Using PET-MAD-S 1.6 calculations run in UPET 0.3.1, the minimum optical phonon frequency, transverse speed of sound and volume per atom were determined for 14 crystals that contain arsenic. The results are shown below.

\begin{tabular}{lrrrr}
\hline
crystal & structure & min. optical phonon at Γ (cm⁻¹) & transverse speed of sound (km/s) & volume per atom (Å³) \\
\hline
Hg2AsI & R-3m & -37.5 & 0.791 & 27.73 \\
Ga5InSb4As2 & P3m1 & 30.4 & 2.367 & 27.81 \\
NaSr2AsI2 & P-6m2 & 33.9 & 1.518 & 35.53 \\
In5Sb2As3 & Imm2 & 39.2 & 2.012 & 30.87 \\
GaIn3Sb2As2 & Cm & 40.2 & 2.099 & 30.06 \\
AlIn5As6 & P-4m2 & 40.3 & 2.238 & 27.41 \\
Al3GaInAs5 & R3m & 41.6 & 2.863 & 23.96 \\
InAs & wurtzite & 48.5 & 2.200 & 28.41 \\
In4AsP3 & Cm & 51.9 & 2.422 & 26.38 \\
Ga5AsN4 & I-4m2 & 70.3 & 3.338 & 13.18 \\
AlGaAsN & Pc & 70.4 & 3.151 & 17.41 \\
BeGeAs2 & P3m1 & 71.5 & 3.135 & 20.05 \\
Zr4GeAs7 & Pm & 83.8 & 3.021 & 19.26 \\
TaAs2 & I4/mmm & 143.6 & 2.912 & 16.67 \\
\hline
\end{tabular}

On the whole, the transverse speed of sound runs against the volume per atom, with crystals of larger volume per atom mostly showing a lower transverse speed of sound. The trend does not hold for every pair. For GaIn3Sb2As2 the volume per atom is 30.06 Å³, larger than the 27.73 Å³ of Hg2AsI, but the transverse speed of sound of GaIn3Sb2As2 is 2.099 km/s, which is higher than the 0.791 km/s found for Hg2AsI. Of the crystals listed, Ga5AsN4 has the highest transverse speed of sound (3.338 km/s), while the lowest transverse speed of sound belongs to Hg2AsI (0.791 km/s).

An imaginary phonon frequency is shown in the table as a negative value. Any such value means that this form of the structure is not stable.